**Computed volumes per atom across crystals of three elements**

The table lists the volumes per atom of 9 crystals of three elements, calculated with PBE in VASP. The mean atomic mass is not a calculated result but follows from the formula.

<table>
<tr><th>crystal</th><th>mean atomic mass (u)</th><th>volume per atom (Å³)</th></tr>
<tr><td>CaMg2F (P6_3/mmc)</td><td>26.92</td><td>22.34</td></tr>
<tr><td>GaAlN2 (Pmc2_1)</td><td>31.18</td><td>11.19</td></tr>
<tr><td>Mg5SnN2 (P4/mmm)</td><td>33.53</td><td>17.90</td></tr>
<tr><td>ZnBe4Te (P6mm)</td><td>38.17</td><td>15.47</td></tr>
<tr><td>BaCa3O4 (Pm-3m)</td><td>40.20</td><td>16.66</td></tr>
<tr><td>AlGa2P3 (Imm2)</td><td>43.23</td><td>20.87</td></tr>
<tr><td>Zr3PN3 (Pm-3m)</td><td>49.52</td><td>15.49</td></tr>
<tr><td>SrPtB4 (P4/mmm)</td><td>54.32</td><td>14.41</td></tr>
<tr><td>SrHg3O4 (Pm)</td><td>94.17</td><td>15.66</td></tr>
</table>

The largest volume per atom belongs to CaMg2F and the smallest volume per atom to GaAlN2. The volume per atom does not follow the mean atomic mass in any clear way here.